Computed minimum direct gap, density and mean nearest-neighbour distance for crystals that contain bromine

The values below are calculated with r2SCAN+rVV10 in VASP and cover the minimum direct gap, density and mean nearest-neighbour distance of 6 crystals that contain bromine. Only the mean atomic mass derives from the formula itself, not from the calculations.

| crystal | structure | minimum direct gap (eV) | density (g/cm³) | mean nearest-neighbour distance (Å) | mean atomic mass (u) |
|---|---|---|---|---|---|
| SnBr4 | P-43m | 2.243 | 4.1 | 2.46 | 87.7 |
| GeBr4 | P-43m | 2.641 | 3.8 | 2.28 | 78.4 |
| InBr | Cmcm | 1.461 | 5.2 | 2.98 | 97.4 |
| ScAgBr4 | P2/m | 1.661 | 4.6 | 2.68 | 78.7 |
| SiBr4 | P-43m | 3.970 | 3.4 | 2.20 | 69.5 |
| PbBr4 | P-43m | 0.645 | 5.0 | 2.56 | 105.4 |

The highest density belongs to InBr, with 5.2 g/cm³. At the other end, the density of SiBr4 is lowest, with 3.4 g/cm³. The data show a broad trend in which the density is lower where the minimum direct gap is larger. The tendency does not hold for InBr and PbBr4. With a minimum direct gap of 1.461 eV, InBr exceeds PbBr4 (0.645 eV) in this respect, but its density of 5.2 g/cm³ is higher than that of PbBr4, which is 5.0 g/cm³. Along SiBr4 3.4 g/cm³, GeBr4 3.8 g/cm³, SnBr4 4.1 g/cm³, PbBr4 5.0 g/cm³, one element descends its group and the density rises with each step.